### Calculated substitution energy and change in volume per atom for germanium-doped crystals

The table below lists substitution energy and change in volume per atom for 18 germanium-doped crystals. All values were calculated with HSE06 in the unnamed code.

| crystal | crystal structure | defect | substitution energy (eV) | change in volume (%) |
|---|---|---|---|---|
| Ta2O5 | C2/c | Ge-doped, cell of 28 atoms | 7.33 | −1.4 |
| TaNO | C2/m | Ge-doped, cell of 36 atoms | 6.39 | −0.9 |
| Ti8C5 | R-3m | Ge-doped, cell of 26 atoms | 4.54 | 4.5 |
| In2Si2O7 | Fd-3m | Ge-doped, cell of 44 atoms | 3.10 | 1.3 |
| MgGa2SiN4 | I-42m | Ge-doped, cell of 40 atoms | 3.04 | 0.4 |
| CaC2 | C2/m | Ge-doped, cell of 72 atoms | 2.60 | 1.4 |
| Cu2ZnSnS4 | I-4 | Ge-doped, cell of 32 atoms | 2.60 | 2.2 |
| YC2 | I4/mmm | Ge-doped, cell of 24 atoms | 2.10 | 3.3 |
| CdSiP2 | I-42d | Ge-doped, cell of 40 atoms | 2.07 | 0.2 |
| AlP | NiAs type | Ge-doped, cell of 72 atoms | 1.58 | 0.3 |
| AlPt | P2_13 | Ge-doped, cell of 32 atoms | 1.53 | 0.3 |
| Sc2AlSi2 | P4/mbm | Ge-doped, cell of 30 atoms | 1.02 | 0.1 |
| CdCu2SiS4 | Pmn2_1 | Ge-doped, cell of 32 atoms | 0.99 | 0.9 |
| SiS2 | I-42d | Ge-doped, cell of 48 atoms | 0.98 | 0.6 |
| TiTa2Si2 | P4/mbm | Ge-doped, cell of 30 atoms | 0.66 | 0.5 |
| Al4Bi2O9 | Pbam | Ge-doped, cell of 30 atoms | 0.41 | −1.0 |
| Hf3Si2 | P4/mbm | Ge-doped, cell of 30 atoms | 0.22 | 0.4 |
| Nb3Sn | Pm-3n | Ge-doped, cell of 32 atoms | −0.52 | −1.1 |

No clear link between the substitution energy and the change in volume per atom appears in these results. The substitution energy of Ge-doped YC2 is 2.10 eV, close to the 2.07 eV of Ge-doped CdSiP2. The change in volume per atom is not close: 3.3 % for Ge-doped YC2, 0.2 % for Ge-doped CdSiP2.

Grouped by whether they contain tantalum: mean substitution energy is 4.79 eV for the 3 that do and 1.75 eV for those that do not. Ge-doped Ta2O5 has the highest substitution energy in the table, at 7.33 eV. Ge-doped Nb3Sn has the lowest, at −0.52 eV.

All defects are neutral. Energies refer to exchange of atoms with the pure elements.